We ran PBEsol in Quantum ESPRESSO on 11 crystals of space group I-4m2 that contain oxygen. What came out is the volume per atom, band gap and density you see in the table.

```
crystal     volume per atom (Å³)  band gap (eV)  density (g/cm³)
HfVO4                     12.221           0.00             6.65
Sc3Ti2N3O4                11.151           0.41             4.18
Zn3Cd2O5                  13.380           0.00             6.22
TaAlO4                    11.473           2.33             6.56
TaVBi2O8                  14.929           2.76             7.21
ZrHfSiPbO8                12.311           2.18             7.11
WSi2SnO8                  10.785           0.00             6.24
NbInSi2O8                 10.588           2.97             5.12
HfNbO4                    13.368           0.00             6.94
BaSrCu4O4                 15.303           1.55             5.89
HfTiSi2O8                 10.257           2.65             5.54
```

The volume per atom doesn't tell you much about the band gap here. They aren't related in any clear way. The volume per atom of HfVO4 is 12.221 Å³. For ZrHfSiPbO8 it's 12.311 Å³. Almost the same. But the band gap is 0.00 eV for one and 2.18 eV for the other.